# Maximum shift of a host atom, outward shift of the neighbours and defect formation energy of boron vacancies

This page collects maximum shift of a host atom, outward shift of the neighbours and defect formation energy for 13 boron vacancies. All values come from PBEsol calculations in VASP 6.6.1.

```json
[
  {"crystal": "AlBSbAs", "crystal structure": "Pmm2", "defect": "B vacancy, cell of 31 atoms", "max. shift of a host atom (Å)": 0.35, "mean outward shift of neighbours (Å)": -0.067, "defect formation energy (eV)": -0.70},
  {"crystal": "CrB2", "crystal structure": "P6/mmm", "defect": "B vacancy, cell of 23 atoms", "max. shift of a host atom (Å)": 0.06, "mean outward shift of neighbours (Å)": -0.060, "defect formation energy (eV)": 0.04},
  {"crystal": "CeB6", "crystal structure": "Pm-3m", "defect": "B vacancy, cell of 27 atoms", "max. shift of a host atom (Å)": 0.09, "mean outward shift of neighbours (Å)": -0.056, "defect formation energy (eV)": 2.98},
  {"crystal": "GaBO3", "crystal structure": "R-3c", "defect": "B vacancy, cell of 39 atoms", "max. shift of a host atom (Å)": 0.04, "mean outward shift of neighbours (Å)": 0.037, "defect formation energy (eV)": 10.55},
  {"crystal": "B4C", "crystal structure": "R-3m", "defect": "B vacancy (next to 6 B), cell of 29 atoms", "max. shift of a host atom (Å)": 0.17, "mean outward shift of neighbours (Å)": 0.040, "defect formation energy (eV)": 5.02},
  {"crystal": "YB2C2", "crystal structure": "P4/mbm", "defect": "B vacancy, cell of 39 atoms", "max. shift of a host atom (Å)": 0.21, "mean outward shift of neighbours (Å)": 0.089, "defect formation energy (eV)": 3.07},
  {"crystal": "BN", "crystal structure": "Cmc2_1", "defect": "B vacancy, −3% biaxial strain in the (10-10) plane, cell of 31 atoms", "max. shift of a host atom (Å)": 0.14, "mean outward shift of neighbours (Å)": 0.103, "defect formation energy (eV)": 5.55},
  {"crystal": "VReB4", "crystal structure": "P-6m2", "defect": "B vacancy (site 1 of 2), cell of 23 atoms", "max. shift of a host atom (Å)": 0.26, "mean outward shift of neighbours (Å)": 0.253, "defect formation energy (eV)": 3.37},
  {"crystal": "La4B2N5", "crystal structure": "C2/m", "defect": "B vacancy, cell of 32 atoms", "max. shift of a host atom (Å)": 0.40, "mean outward shift of neighbours (Å)": 0.278, "defect formation energy (eV)": 3.45},
  {"crystal": "AlInBN3", "crystal structure": "Cm", "defect": "B vacancy (next to 3 N), cell of 35 atoms", "max. shift of a host atom (Å)": 0.61, "mean outward shift of neighbours (Å)": 0.289, "defect formation energy (eV)": 5.69},
  {"crystal": "Al2GaB3N6", "crystal structure": "Cm", "defect": "B vacancy (site 2 of 3), cell of 35 atoms", "max. shift of a host atom (Å)": 0.38, "mean outward shift of neighbours (Å)": 0.328, "defect formation energy (eV)": 6.45},
  {"crystal": "GaPbBO4", "crystal structure": "Pnma", "defect": "B vacancy, cell of 27 atoms", "max. shift of a host atom (Å)": 0.45, "mean outward shift of neighbours (Å)": 0.340, "defect formation energy (eV)": 10.39},
  {"crystal": "Cu4BN2Cl", "crystal structure": "P4/mmm", "defect": "B vacancy, cell of 31 atoms", "max. shift of a host atom (Å)": 0.73, "mean outward shift of neighbours (Å)": 0.729, "defect formation energy (eV)": 1.14}
]
```

The outward shift of the neighbours ranges from -0.067 Å for the B vacancy in AlBSbAs to 0.729 Å for the B vacancy in Cu4BN2Cl. Most crystals that have a larger outward shift of the neighbours also show a larger maximum shift of a host atom. The tendency does not hold for the B vacancy in BN and the B vacancy in AlBSbAs. With 0.103 Å against -0.067 Å, the B vacancy in BN has the larger outward shift of the neighbours, yet its maximum shift of a host atom (0.14 Å) is smaller than that of the B vacancy in AlBSbAs (0.35 Å).

All defects here carry no charge. We take their energies for atoms exchanged with the pure elements.